**Formation energy, net spin moment per atom and volume per atom, computed for crystals that contain manganese**

We calculated formation energy, net spin moment per atom and volume per atom for 9 crystals that contain manganese with PBE, using VASP 6.6.1, and put the results in the table below. Just to be clear, the mean atomic mass comes from the formula, not from the calculations.

```
crystal,structure,formation energy (eV/atom),net moment per atom (μB),mean atomic mass (u),volume per atom (Å³)
Mn3Zn2In,P4/mmm,0.121,1.501,68.4,14.9
Sc2Mn12GaGe11,P-6m2,-0.303,0.886,62.2,14.2
SrMnSn2,I4/mmm,-0.182,0.832,95.0,28.5
Mg3Mn18Sn7,R3,0.293,0.752,67.6,15.7
La2VMnO6,P4/mmm,-2.740,0.488,48.0,11.9
Ba2MnNiO6,P4/mmm,-1.768,0.406,48.4,12.5
Mn2PbBi,Amm2,0.337,0.002,131.5,21.7
LaMn5P3,Cmcm,-0.701,0.000,56.3,14.1
Ba2MnIr4Ge4,Cmcm,-0.488,0.000,126.3,21.0
```

In most cases, a crystal with a higher formation energy also has a larger volume per atom. It doesn't hold for Mn3Zn2In compared with Ba2MnIr4Ge4. Its formation energy is higher (0.121 eV/atom against -0.488 eV/atom), yet its volume per atom, at 14.9 Å³, is smaller than that of Ba2MnIr4Ge4, at 21.0 Å³. Mg3Mn18Sn7 and SrMnSn2 don't follow it either: Mg3Mn18Sn7 has the higher formation energy, 0.293 eV/atom to -0.182 eV/atom for SrMnSn2, but a volume per atom of 15.7 Å³, which is smaller than the 28.5 Å³ of SrMnSn2. The range of formation energy runs from -2.740 eV/atom for La2VMnO6 up to 0.337 eV/atom for Mn2PbBi.